# Crystals of space group F-43m that contain palladium compared by density, mean nearest-neighbour distance and Fermi velocity

The following values of the density, mean nearest-neighbour distance and Fermi velocity refer to 6 crystals of space group F-43m that contain palladium and were obtained from r2SCAN+rVV10 calculations performed with VASP 6.6.1.

```
crystal   density (g/cm³)  mean nearest-neighbour distance (Å)  mean Fermi velocity (×10⁵ m/s)
Li2AlPd               4.4                               2.6211                           8.935
Li2InPd               6.1                               2.7452                           9.323
CuAgPdSn             10.3                               2.7515                          11.186
InCuAgPd             10.3                               2.7418                          11.686
InAuPdSn             11.3                               2.9498                           7.624
InAuPdBi             12.3                               3.0157                           5.321
```

For most pairs of crystals in the table, the one with the larger mean nearest-neighbour distance also has the higher density. The tendency does not hold for Li2InPd and InCuAgPd. With a mean nearest-neighbour distance of 2.7452 Å, Li2InPd exceeds InCuAgPd (2.7418 Å) in this respect, but its density of 6.1 g/cm³ is lower than that of InCuAgPd, which is 10.3 g/cm³.

The calculations do not show that every one of these crystals can be produced, and a number of them are purely hypothetical.